**Table of calculated band gap and effective electron mass for crystals of space group Pm that contain nitrogen**

The table below lists the band gap and effective electron mass of 9 crystals of space group Pm that contain nitrogen, calculated at the PBEsol level with VASP.

```
crystal       band gap (eV)  electron mass (mₑ)
SiGePbN4                0.5               0.214
HfSn2N4                 0.7               0.223
Al3Ga5In2N10            0.7               0.234
Y2ScIn5N8               0.9               0.127
Y4AlGaIn4N10            1.4               0.187
HfGe5N8                 1.6               0.254
Y2GaBN4                 1.7               0.986
Zr3Si3N8                1.9               0.908
AlB3N4                  2.6               0.627
```

Of all entries, AlB3N4 shows the largest band gap, 2.6 eV, and SiGePbN4 the smallest, 0.5 eV. The band gap and the effective electron mass tend to increase together, so that crystals whose band gap is larger mostly show a larger effective electron mass. For Y4AlGaIn4N10 and Al3Ga5In2N10 the tendency does not hold. With 1.4 eV, the band gap of Y4AlGaIn4N10 is larger than the 0.7 eV of Al3Ga5In2N10, yet its effective electron mass, 0.187 mₑ, is smaller than 0.234 mₑ.

Whether each of these crystals can actually be made cannot be decided from such calculations, and some are known only on paper.